## Formation energies of crystals that contain tin

Take 7 crystals that contain tin. Their formation energies, as listed below, were obtained from PBE+D3(BJ) calculations in GPAW 26.7.0. The mean atomic mass is the exception among the columns. It follows from the formula alone.

```
crystal              mean atomic mass (u)  formation energy (eV/atom)
GeSn3O8 (P2/m)                      46.40                      -1.535
Mo3SnS8 (Pmm2)                      55.25                      -0.680
SnS2 (rutile)                       60.94                      -0.375
W2Sn2SeS7 (Pm)                      75.71                      -0.405
TaMo2SnSe4S4 (P3m1)                 77.97                      -0.648
Mo2Sn2TeSe7 (Pm)                    92.48                      -0.338
Sn2TeSe3 (Pmn2_1)                  100.32                      -0.178
```

Put the formation energy next to the mean atomic mass. Where the formation energy is higher, the mean atomic mass is mostly higher as well. SnS2 and TaMo2SnSe4S4 break the pattern. The formation energy of SnS2 is higher: -0.375 eV/atom against -0.648 eV/atom. But its mean atomic mass is lower: 60.94 u against 77.97 u.

In the table, Sn2TeSe3 has the highest formation energy. That value is -0.178 eV/atom. At the other end sits GeSn3O8, with -1.535 eV/atom. Look at the 4 crystals that contain selenium. On average their formation energy is -0.392 eV/atom. For the rest it is -0.863 eV/atom.